For 16 crystals that contain germanium, I computed the mean nearest-neighbour distance, density and formation energy with CP2K at the PBE level, and the results are collected in the following table.

| crystal | structure | mean nearest-neighbour distance (Å) | density (g/cm³) | formation energy (eV/atom) |
|---|---|---|---|---|
| Si2Ge5C | P3m1 | 2.261 | 4.458 | 0.31 |
| Co3NiSi2Ge2 | Pm | 2.307 | 7.146 | -0.32 |
| Ge9C | Imm2 | 2.314 | 5.172 | 0.22 |
| Si3Ge2 | R3m | 2.400 | 3.509 | 0.02 |
| Ti2Ni2SiGe | P2_1/m | 2.422 | 6.371 | -0.75 |
| Ti3Co2PtSi2Ge | Amm2 | 2.424 | 7.723 | -0.74 |
| TiSi2Ge4Sn | P-42m | 2.483 | 4.306 | 0.21 |
| ZrHfSiGeSe8 | I-4 | 2.492 | 5.984 | -0.63 |
| Si4GeSn3 | R3m | 2.526 | 4.236 | 0.19 |
| ZrNiGe | half-Heusler | 2.558 | 7.170 | -0.78 |
| Si5Ge2Sn5 | Pmm2 | 2.566 | 4.451 | 0.15 |
| Ge4Pb | I-4m2 | 2.586 | 5.976 | 0.14 |
| WMoSi2Ge2 | Cmmm | 2.645 | 9.127 | -0.14 |
| La2Pt2SiGe | Pmm2 | 2.723 | 9.217 | -1.09 |
| Ge5Se4S | R-3m | 2.809 | 5.287 | -0.25 |
| LiGa2Ge | Heusler | 2.887 | 4.908 | -0.05 |

A higher density usually goes with a lower formation energy in this table. Compared with Si3Ge2, Ge9C has a higher density, 5.172 g/cm³ against 3.509 g/cm³. Its formation energy, however, is higher: 0.22 eV/atom for Ge9C and 0.02 eV/atom for Si3Ge2. ZrHfSiGeSe8 and Ge4Pb are almost alike in density, at 5.984 g/cm³ and 5.976 g/cm³, while their formation energy differs clearly, being -0.63 eV/atom for ZrHfSiGeSe8 and 0.14 eV/atom for Ge4Pb. The mean density is 4.331 g/cm³ for the 3 crystals that contain tin and 6.311 g/cm³ for the others. At 9.217 g/cm³, the density of La2Pt2SiGe is the highest in the set. The lowest density belongs to Si3Ge2, with 3.509 g/cm³.

Measured volumes are usually slightly smaller than those from PBE, and the calculated densities are accordingly slightly too low.